# Crystals that contain nitrogen: longitudinal speed of sound, Young's modulus, Poisson's ratio and transverse speed of sound

For 11 crystals that contain nitrogen, the longitudinal speed of sound, Young's modulus, Poisson's ratio and transverse speed of sound were computed at the HSE06 level with the unnamed code. The table gives the results. These results say nothing about whether every crystal here can be made. Some of them exist only on paper.

```
crystal     structure  longitudinal speed of sound (km/s)  Young's modulus (GPa)  Poisson's ratio  transverse speed of sound (km/s)
Sc2AlN3        I4/mmm                               10.38                 414.27           0.1898                              6.42
TaN         rock salt                                5.94                 352.97           0.3399                              2.92
Y3InN           Pm-3m                                5.63                 170.74           0.1918                              3.47
SiGe2Sn3N8         Cm                                7.72                 339.32           0.2496                              4.46
Si2GeSn3N8         Cm                                7.92                 328.02           0.2692                              4.45
HfN         rock salt                                6.11                 430.49           0.2500                              3.53
Si3Sn3N8         Imm2                                8.22                 332.78           0.2734                              4.59
Sc4AlInN6        Cmmm                                9.13                 375.93           0.2089                              5.54
Ti4C3N          Pm-3m                               10.70                 533.48           0.1916                              6.61
Ge3Sn3N8         Imm2                                7.42                 325.27           0.2512                              4.28
Sc2InN3        I4/mmm                                8.23                 344.16           0.2233                              4.91
```

The longitudinal speed of sound is highest for Ti4C3N at 10.70 km/s and lowest for Y3InN at 5.63 km/s. As the longitudinal speed of sound grows, the transverse speed of sound tends to grow with it, though not in every case. Compare TaN and Y3InN: the longitudinal speed of sound is 5.94 km/s for TaN and 5.63 km/s for Y3InN, while the transverse speed of sound is 2.92 km/s and 3.47 km/s. Against the tendency, the transverse speed of sound of TaN is lower. Averaged over the 3 crystals that contain scandium, the longitudinal speed of sound is 9.25 km/s. The remaining crystals average 7.46 km/s.